Below are 11 crystals that contain magnesium with their density and maximum atomic spin moment. The values come from PBE calculations in VASP.

| crystal | density (g/cm³) | max. spin moment of an atom (μB) |
|---|---|---|
| MgMnC2O6 (R-3) | 3.283 | 4.5 |
| MgRuO3 (C2/c) | 4.904 | 1.7 |
| Mg2Mn2Te3Se (P3m1) | 5.267 | 4.3 |
| MgCu5O6 (P3m1) | 5.146 | 0.4 |
| MgFe2O4 (I4_1/amd) | 4.321 | 3.8 |
| Mg2Co2N (P4/mmm) | 4.551 | 1.5 |
| MgMn6Ga3As3 (P-6m2) | 6.942 | 2.2 |
| MgCoO2 (Ama2) | 3.802 | 2.5 |
| MgV4Mn3O12 (Im-3) | 4.791 | 3.9 |
| MgCdCo2O4 (P3m1) | 5.064 | 2.6 |
| Sr2MgReS6 (I4/m) | 4.382 | 0.6 |

No clear link between the density and the maximum atomic spin moment can be seen here. The largest maximum atomic spin moment belongs to MgMnC2O6 (4.5 μB) and the smallest to MgCu5O6 (0.4 μB).

MgFe2O4 (4.321 g/cm³) and Sr2MgReS6 (4.382 g/cm³) are close in density. Their maximum atomic spin moments, 3.8 μB and 0.6 μB, are not. Crystals that contain manganese (4 of them) have an average maximum atomic spin moment of 3.7 μB, and the others one of 1.9 μB.